Here you will find calculated values of the band gaps for 9 crystals that contain tellurium. The calculations were done with PBE in ABINIT. The geometries were not relaxed with the method used for the values here, but with LDA. The mean atomic mass depends only on the formula and is listed for reference, not as a calculated result.

```
crystal      structure  mean atomic mass (u)  band gap (eV)
Tl2TeCl6         Fm-3m                    83           2.25
K2TeCl6          Fm-3m                    46           2.25
Mg6TeSe3S2        P3m1                    48           1.64
Cd2TeS           P-4m2                    96           0.60
Zn6TeSe3S2        P3m1                    68           0.51
GaAgTe2          I-42d                   108           0.46
SnPbTeSe          P3m1                   133           0.29
CsSc3Au2Te6       C2/m                   119           0.00
Hg6TeSe3S2        P3m1                   136           0.00
```

As a general tendency, the mean atomic mass is lower where the band gap is larger. Not every pair follows the trend. Tl2TeCl6, whose band gap is larger than that of Mg6TeSe3S2 (2.25 eV versus 1.64 eV), has a mean atomic mass of 83 u, which is higher than the 48 u found for Mg6TeSe3S2.

It is common for PBE to give band gaps that are smaller than those found in measurements.